# Calculated lattice parameter a, density and formation energy for crystals of space group Pmm2 that contain selenium

This table collects 11 crystals of space group Pmm2 that contain selenium. Their lattice parameter a, density and formation energy were calculated with VASP 6.6.1 at the r2SCAN+rVV10 level. Keep in mind that the mean atomic mass comes from the chemical formula, not from the calculations.

| crystal | mean atomic mass (u) | a (Å) | density (g/cm³) | formation energy (eV/atom) |
|---|---|---|---|---|
| ReW2MoSe8 | 107 | 3.2900 | 8.57 | −0.53 |
| ReMo3Se8 | 92 | 3.2927 | 7.42 | −0.60 |
| W2Se3S | 106 | 3.2647 | 8.79 | −0.69 |
| NbW3Se8 | 106 | 3.3464 | 8.38 | −0.70 |
| TaW2MoSe8 | 106 | 3.3478 | 8.39 | −0.71 |
| WMo3Se8 | 92 | 3.3091 | 7.36 | −0.72 |
| NbW2MoSe8 | 99 | 3.3483 | 7.81 | −0.73 |
| TiNbW2Se8 | 95 | 3.3763 | 7.34 | −0.81 |
| HfNbW2Se8 | 106 | 3.4160 | 7.96 | −0.83 |
| TiMo3Se4S4 | 65 | 3.2631 | 5.51 | −0.94 |
| Cr2SeI2O | 75 | 3.5718 | 5.15 | −0.97 |

The highest density in this set belongs to W2Se3S (8.79 g/cm³). The lowest belongs to Cr2SeI2O (5.15 g/cm³). Crystals with a higher density tend to have a higher mean atomic mass as well, though not in every case. One exception is ReMo3Se8. Its density is higher than that of TiNbW2Se8 (7.42 g/cm³ against 7.34 g/cm³), yet its mean atomic mass is lower (92 u against 95 u). In this workflow, density is computed as mean atomic mass over volume per atom. A factor of 1.6605 converts u/Å³ into g/cm³. Averaged over the 8 crystals that contain tungsten, the density is 8.07 g/cm³. For the remaining crystals it is 6.03 g/cm³.